**Data memo: elastic constant C12, shear modulus, elastic constant C44 and density of elemental crystals**

For each of 13 elemental crystals, the elastic constant C12, shear modulus, elastic constant C44 and density were calculated with PW91 using VASP 6.6.1 and are given in the table below.

```
crystal  structure  C12 (GPa)  shear modulus (GPa)  C44 (GPa)  density (g/cm³)
Rh             fcc        180                149.1      179.5             12.1
W              bcc        201                143.1      137.2             18.8
Ni             fcc        158                 90.8      124.4              9.0
Si        P6_3/mmc         49                 62.2       49.3              2.3
Ta             bcc        162                 61.5       69.2             16.4
Pt             fcc        218                 53.3       61.4             20.5
Cu             fcc        121                 48.7       74.7              8.8
Si          I4/mmm         54                 47.1       50.6              2.2
Pd             fcc        154                 41.7       62.5             11.5
Ge        P4_32_12         20                 41.3       42.8              5.5
Ba             bcc          7                  5.8       10.5              3.6
K              bcc          3                  1.2        2.7              0.9
Cs             bcc          2                  0.6        1.4              1.9
```

As a rule, the elastic constant C44 is higher for the crystals whose shear modulus is higher. The tendency does not hold for Si (P6_3/mmc) and Cu. Although Si (P6_3/mmc) has the higher shear modulus, 62.2 GPa against 48.7 GPa, its elastic constant C44 of 49.3 GPa is lower than the 74.7 GPa of Cu. The shear modulus is highest for Rh, at 149.1 GPa, and lowest for Cs, at 0.6 GPa.